Here we give the surface energy, mean nearest-neighbour distance and band gap of 14 films that contain indium. The values come from PBEsol calculations in GPAW.

```
crystal         crystal structure    film  surface energy (J/m²)  mean nearest-neighbour distance (Å)  band gap (eV)
AlInO3(11-20)                 R3m  11.4 Å                  1.399                               1.9035          1.683
InBP2(11-20)                  R3m   5.4 Å                  0.225                               2.0714          0.196
AlGaInAs3(010)               Imm2   8.2 Å                  0.664                               2.4812          0.936
AlInSe3(11-20)                R3c  13.3 Å                  0.415                               2.4997          0.860
In2AsP(11-20)                P3m1   4.2 Å                  0.480                               2.5098          1.819
AlIn2As3(100)               I-4m2  10.5 Å                  0.638                               2.5385          0.681
InAs(10-10)              wurtzite   3.7 Å                  0.426                               2.5968          1.376
LiInTe2(11-20)               P3m1   6.8 Å                  0.269                               2.6947          1.249
In6CuAg(110)                 C2/m   7.8 Å                  0.479                               2.7058          0.000
In4CuAu(100)                 I422   6.8 Å                  0.668                               2.7225          0.000
KGa2In2(100)               I4/mmm   6.9 Å                  0.584                               2.8565          0.000
In4Au(100)                   C2/m  12.1 Å                  0.525                               2.8817          0.000
GaIn2(001)                 I4/mmm   6.3 Å                  0.494                               3.0538          0.000
In2Sn(010)                   C2/m   6.7 Å                  0.447                               3.1525          0.000
```

The surface energy is highest for AlInO3(11-20) (1.399 J/m²) and lowest for InBP2(11-20) (0.225 J/m²). Knowing the surface energy of a crystal here does not tell us much about its band gap. AlGaInAs3(010) and In4CuAu(100) have nearly the same surface energy: 0.664 J/m² and 0.668 J/m². Their band gap differs clearly, 0.936 eV against 0.000 eV.